# Net spin moment per atom, density of states near the Fermi level and formation energy of crystals that contain samarium

We calculate the net spin moment per atom, density of states near the Fermi level and formation energy of 17 crystals that contain samarium with PBE in VASP 6.6.1, and the following table reports the results.

```
crystal    structure  net moment per atom (μB)  DOS within 0.2 eV of the Fermi level (states/eV per atom)  formation energy (eV/atom)
LaSm            R-3m                     3.303                                                       4.41                       0.021
Sm3InN         Pm-3m                     3.442                                                       3.96                      -0.778
Sr2SmIn      Heusler                     1.678                                                       3.43                      -0.086
SmAlGe        I4_1md                     1.944                                                       2.74                      -0.584
SmFe2Sb2      I4/mmm                     2.221                                                       2.01                      -0.267
SmAl2Pd2      I4/mmm                     1.201                                                       2.00                      -0.754
SmGa3Pd        I-4m2                     1.172                                                       1.91                      -0.617
SmGa3Pt        I-4m2                     1.164                                                       1.87                      -0.658
SmGa3Au        I-4m2                     1.161                                                       1.79                      -0.553
SmPtSi3         I4mm                     1.124                                                       1.77                      -0.774
NaSmS2        P4/mmm                     1.250                                                       1.65                      -1.571
SmTiSO2       P4/mmm                     1.150                                                       1.60                      -2.505
Sm2TiAlO6     P4/mmm                     1.098                                                       1.48                      -3.163
LaSmCrGa6      F-43m                     0.824                                                       1.26                      -0.461
SmYCuO4         I4mm                     0.694                                                       0.76                      -2.549
SmCuBiO4        I4mm                     0.692                                                       0.73                      -1.715
SmY2ClO4      P4/mmm                     0.625                                                       0.60                      -3.127
```

- Among these crystals, LaSm has the highest density of states near the Fermi level, 4.41 states/eV per atom, and SmY2ClO4 the lowest, 0.60 states/eV per atom.
- A higher density of states near the Fermi level tends to go with a larger net spin moment per atom in this table.
- One exception concerns SmGa3Pt and NaSmS2: SmGa3Pt has the higher density of states near the Fermi level, 1.87 states/eV per atom compared with 1.65 states/eV per atom, but its net spin moment per atom, 1.164 μB, is smaller than the 1.250 μB of NaSmS2.
- The mean density of states near the Fermi level is 1.03 states/eV per atom among the 5 crystals that contain oxygen and 2.40 states/eV per atom among the others.